Calculated distance to the site's neighbours, density of states near the Fermi level and change in volume per atom of point defects in crystals that contain hafnium

Listed here are 14 point defects in crystals that contain hafnium with their distance to the site's neighbours, density of states near the Fermi level and change in volume per atom, calculated at the PBEsol level using the unnamed code.

| crystal | crystal structure | defect | mean distance to neighbours (Å) | DOS within 0.4 eV of the Fermi level (states/eV per atom) | change in volume (%) |
|---|---|---|---|---|---|
| Hf3TaC4 | P4/mmm | Zr-doped, cell of 32 atoms | 2.3167 | 0.190 | 1.00 |
| HfWN2 | P-6m2 | Mo-doped, cell of 36 atoms | 2.1596 | 0.195 | -0.07 |
| HfTaNb4N6 | Amm2 | O-doped, cell of 24 atoms | 2.2462 | 0.253 | 0.31 |
| Hf3Ta3BC5 | Cm | N-doped, cell of 36 atoms | 2.2721 | 0.270 | -0.23 |
| ZrHfN2 | P4/mmm | O-doped, +1% biaxial strain in the (001) plane, cell of 32 atoms | 2.3660 | 0.307 | 0.15 |
| Zr3HfN4 | C2/m | C-doped, cell of 32 atoms | 2.2635 | 0.310 | 0.53 |
| HfNiSi2 | Pmn2_1 | 25% Pd | 2.5169 | 0.311 | 2.65 |
| HfTiSi4 | F222 | Ta-doped, cell of 36 atoms | 2.6947 | 0.314 | -0.92 |
| HfTiGa2As2 | C2 | Zr-doped, cell of 36 atoms | 2.8693 | 0.332 | 1.05 |
| HfTiSi2Ge2 | F222 | Zr-doped, cell of 36 atoms | 2.8249 | 0.349 | 1.16 |
| ZrHfTi4N6 | C2/m | 8.33% C | 2.1728 | 0.364 | 0.62 |
| ZrHf3Nb4N8 | P-6m2 | B-doped, cell of 32 atoms | 2.2393 | 0.364 | 0.98 |
| ZrHf2C2 | R-3m | N-doped, cell of 35 atoms | 2.2827 | 0.482 | -0.56 |
| HfNb2 | P-3m1 | 8.33% Mn | 2.9832 | 1.374 | -1.51 |

The change in volume per atom is largest for HfNiSi2 with 25% Pd and smallest for HfNb2 with 8.33% Mn, with values of 2.65 % and -1.51 %. In this table, the change in volume per atom and the density of states near the Fermi level show no clear relation to each other.